Calculated band gaps of crystals that contain silicon

Using PBE+D3(BJ) in GPAW, band gaps were calculated for 15 crystals that contain silicon, and the table gives the results. The crystal structures were relaxed beforehand with another method, PBE. Only the formula is needed for the mean atomic mass, so this column is not a calculated result.

```
crystal,structure,mean atomic mass (u),band gap (eV)
SiO2,rutile,20.0,5.15
MgSiN2,Pna2_1,20.1,4.02
MgSiN2,P-6m2,20.1,0.00
Mg3SiO5,R3m,20.1,2.50
Si2GeO6,C2,25.0,4.60
MgZnSi2N4,Pc,25.2,3.37
SiGeO4,P-3m1,27.5,3.65
Si3SnO8,P2/m,27.6,2.52
Si3GeC2,I-4m2,30.2,0.00
SnSiO4,C2,35.1,2.88
BeSiAs2,I-42d,46.7,1.09
Cd4SiGeSn2O12,R-3,49.0,0.78
BaAlCdSi2,P3m1,66.6,0.00
Ca2Hg3Si,R-3m,118.3,0.00
SiGe2Pb3,P3m1,132.5,0.00
```

On the whole, the crystals with a larger band gap are those with a lower mean atomic mass, with some exceptions. Compare SnSiO4 with MgSiN2 (P-6m2): SnSiO4 has the larger band gap, 2.88 eV against 0.00 eV, and still its mean atomic mass (35.1 u) is higher than that of MgSiN2 (P-6m2) (20.1 u). Likewise, SiGeO4 has a larger band gap than Mg3SiO5 (3.65 eV vs. 2.50 eV), and still the mean atomic mass of SiGeO4, 27.5 u, is higher than that of Mg3SiO5, 20.1 u. The 7 crystals that contain oxygen have a mean band gap of 3.15 eV, the others one of 1.06 eV.

Measured band gaps are usually larger than those calculated with PBE+D3(BJ).